The data set covers 6 point defects in crystals that contain titanium. For each of them the table gives the density of states near the Fermi level and defect formation energy, calculated with PBEsol in the unnamed plane-wave code.

```
crystal,crystal structure,defect,DOS within 0.4 eV of the Fermi level (states/eV per atom),defect formation energy (eV)
Ti3PtSi4,Pm,"Si vacancy (site 3 of 4), cell of 31 atoms",0.6,1.05
TiNbAl12W2,Pmmm,"W-on-Al antisite (site 1 of 6), cell of 32 atoms",0.4,1.13
Ti3NbSi3Ge,Pm,"Si vacancy (site 2 of 3), cell of 31 atoms",0.7,2.39
TiSi2,Cmcm,"Ti vacancy, cell of 29 atoms",0.3,3.00
Hf3TiN4,C2/m,"N vacancy (site 4 of 5), cell of 47 atoms",0.4,3.25
Hf2Ti2C3N,R-3m,"Ti vacancy, cell of 31 atoms",0.2,7.18
```

- The defect formation energy is highest for the Ti vacancy in Hf2Ti2C3N, at 7.18 eV, and lowest for the Si vacancy in Ti3PtSi4, at 1.05 eV.
- As a rule, the defect formation energy is lower where the density of states near the Fermi level is higher, though not in every case.
- Against this tendency, the defect formation energy of the Si vacancy in Ti3NbSi3Ge (2.39 eV) is higher than that of the Si vacancy in Ti3PtSi4 (1.05 eV), although the Si vacancy in Ti3NbSi3Ge has a higher density of states near the Fermi level (0.7 states/eV per atom against 0.6 states/eV per atom).

Defect energies in this data set refer to neutral defects, with atoms exchanged with the pure elements.